Surface energy, ionisation energy, band gap and electron affinity of films that contain sulfur

The surface energy, ionisation energy, band gap and electron affinity shown for the following 12 films that contain sulfur were obtained by calculation, with PBE as the method and Quantum ESPRESSO as the code.

```
crystal           crystal structure   film  surface energy (J/m²)  ionisation energy (eV)  band gap (eV)  electron affinity (eV)
Y2SO2(11-20)                  P-3m1  3.8 Å                  1.013                   4.997            2.7                    2.30
Al2SeS(100)                  Pmn2_1  5.6 Å                  0.609                   5.015            0.6                    4.41
Ba4In2Te2S5(100)             P4/mbm  4.2 Å                  0.396                   4.560            1.6                    2.92
Pb3TeSeS(11-20)                P3m1  6.6 Å                  0.379                   4.635            0.7                    3.94
GaInS3(010)                      Cm  5.8 Å                  0.360                   6.235            1.9                    4.33
LaCuSO(11-20)                 P-6m2  6.0 Å                  0.312                   3.632            1.7                    1.92
In2S3(10-11)                   R-3c  5.5 Å                  0.274                   6.107            1.4                    4.73
Li2SO4(100)                  P2_1/c  8.1 Å                  0.267                   7.152            5.8                    1.34
SnPb2S3(010)                 P2_1/m  8.4 Å                  0.186                   4.623            1.4                    3.25
CdPb3S4(11-20)                 R-3m  4.2 Å                  0.145                   4.988            2.0                    2.98
NaSbSeS(11-20)                  R3m  4.1 Å                  0.122                   4.721            1.9                    2.86
AuPS4(100)                      I-4  9.8 Å                 -0.259                   5.888            0.6                    5.24
```

In most cases, a crystal whose band gap is larger has a smaller electron affinity. For CdPb3S4(11-20) and LaCuSO(11-20), the relation is reversed. The band gap of CdPb3S4(11-20) is larger (2.0 eV against 1.7 eV), but its electron affinity is larger (2.98 eV against 1.92 eV). The mean band gap is 3.4 eV among the 3 crystals that contain oxygen and 1.3 eV among those that do not.